Calculated work function and density of states near the Fermi level of films that contain silicon

This table covers 15 films that contain silicon. For each one it gives the work function and density of states near the Fermi level. We calculated these with PBE, using GPAW.

```
crystal             crystal structure                     film  work function (eV)  DOS within 0.2 eV of the Fermi level (states/eV per atom)
TaAlSiC(11-20)                    R3m                    7.6 Å                 4.1                                                       0.21
NiIrSi2(010)                   Pmc2_1                   17.9 Å                 4.7                                                       0.33
BaSi2(11-20)                CdI2 type                    8.2 Å                 3.1                                                       0.33
SiC(10-10)                  NiAs type                    7.5 Å                 6.0                                                       0.44
TiSi2(001)                          –   7 Å, Si at the surface                 4.4                                                       0.46
CoSi(110)                   CsCl type                   11.8 Å                 4.8                                                       0.54
MoSiGe(010)                    P2_1/m                    3.4 Å                 4.5                                                       0.58
HfTi2Si3(010)                       –  13 Å, Hf at the surface                 3.4                                                       0.62
IrRuSi4(11-20)                   R-3m                    4.0 Å                 4.7                                                       0.62
Ta5Si2As3(100)                      –   9 Å, Si at the surface                 4.6                                                       0.69
YNi2Si2(100)                   I4/mmm                    4.0 Å                 4.3                                                       0.78
VMo3Si2Ge2(100)                     –   10 Å, V at the surface                 4.1                                                       0.83
Ba2Sc2AlSi2Ge(010)                  –   8 Å, Al at the surface                 3.3                                                       0.88
TiVCo2Si2(010)                 P2_1/m                    3.6 Å                 4.6                                                       0.91
HfCo2WSi2(010)                 Pmc2_1                    7.1 Å                 3.9                                                       0.95
```

Of all the crystals, SiC(10-10) has the largest work function (6.0 eV). BaSi2(11-20) has the smallest work function (3.1 eV). Looking at the work function and the density of states near the Fermi level together, we find no clear relation between them.